Here are the calculated formation energy, density, density of states near the Fermi level and mean nearest-neighbour distance of 16 crystals that contain tin. Method: PBEsol, run in Quantum ESPRESSO.

| crystal | structure | formation energy (eV/atom) | density (g/cm³) | DOS within 0.2 eV of the Fermi level (states/eV per atom) | mean nearest-neighbour distance (Å) |
|---|---|---|---|---|---|
| KSnP | P6_3/mmc | -0.094 | 3.4 | 0.54 | 2.9852 |
| Si7GeSn2 | R3m | 0.105 | 3.7 | 0.09 | 2.3951 |
| LiScSn | half-Heusler | -0.388 | 4.7 | 0.20 | 2.7017 |
| GeSnPCl | R3m | -0.277 | 4.7 | 0.09 | 2.7287 |
| GeSn | zinc blende | 0.033 | 5.6 | 0.05 | 2.6454 |
| Ge5Sn2Pb3 | I-4m2 | 0.190 | 6.7 | 0.14 | 2.6978 |
| Ge3Sn | Fm-3m | 0.245 | 6.9 | 0.59 | 2.9735 |
| CdNiSn2 | P-3m1 | -0.150 | 8.2 | 0.41 | 2.6393 |
| Ni4SiSn3 | Pm | -0.287 | 8.4 | 0.29 | 2.4171 |
| Nb3Sn | P6_3/mmc | -0.100 | 9.0 | 1.22 | 2.8426 |
| Cu3Sn | Cu3Au type | 0.022 | 9.3 | 0.28 | 2.6960 |
| NiCu2Sn | Pm | -0.077 | 9.5 | 0.45 | 2.5775 |
| Ag3Sn | Pmmn | -0.057 | 10.2 | 0.26 | 2.9119 |
| MnPtSn | P4_2/mmc | -0.203 | 10.4 | 0.48 | 2.6814 |
| Ni2PdSn | Heusler | -0.250 | 10.5 | 0.59 | 2.6026 |
| CuPtSn2 | P-3m1 | -0.349 | 10.8 | 0.36 | 2.6580 |

The mean nearest-neighbour distance and the density of states near the Fermi level show no clear relation in this table. In mean nearest-neighbour distance, Si7GeSn2 sits at the bottom with 2.3951 Å. KSnP sits at the top with 2.9852 Å.